Computed formation energy and lattice parameter a for a set of crystals with the cubic Laves structure

For each of 7 crystals with the cubic Laves structure, the formation energy and lattice parameter a were calculated using PET-MAD-S 1.6 as implemented in UPET 0.3.1, and the results are collected in the following table.

```
crystal  formation energy (eV/atom)   a (Å)
TaZn2                        -0.174  7.0366
Ru2Mo                         0.344  7.0789
ScAl2                        -0.538  7.5334
YAl2                         -0.585  7.8660
ScCd2                        -0.241  8.0693
LaAl2                        -0.537  8.1570
ScSn2                         0.051  8.4718
```

We find no consistent trend linking the lattice parameter a to the formation energy among the entries listed.